**The Debye temperature, Poisson's ratio, lattice parameter a and shear modulus of crystals with the antifluorite structure**

The table below collects the Debye temperature, Poisson's ratio, lattice parameter a and shear modulus of 8 crystals with the antifluorite structure, all of them calculated with PBEsol in SIESTA.

```
crystal,elastic Debye temperature (K),Poisson's ratio,a (Å),shear modulus (GPa)
Mg2Sn,325,0.227,6.7537,30.5
Mg2Pb,238,0.250,6.8598,24.4
Al2Cu,498,0.260,5.7607,58.5
Al2Ni,487,0.303,5.6539,54.1
In2Pd,215,0.362,6.3889,27.5
Al2Ru,350,0.365,5.8506,36.5
In2Rh,227,0.371,6.3133,30.6
In2Cd,102,0.436,6.8476,5.7
```

Of the crystals listed, Al2Cu has the highest Debye temperature, 498 K, and In2Cd the lowest, at 102 K. The Debye temperature and the shear modulus tend to go together: where the Debye temperature is higher, the shear modulus is mostly higher as well. Compare Mg2Sn and In2Rh. Although the Debye temperature of Mg2Sn is higher (325 K against 227 K), its shear modulus (30.5 GPa) is lower than the 30.6 GPa of In2Rh.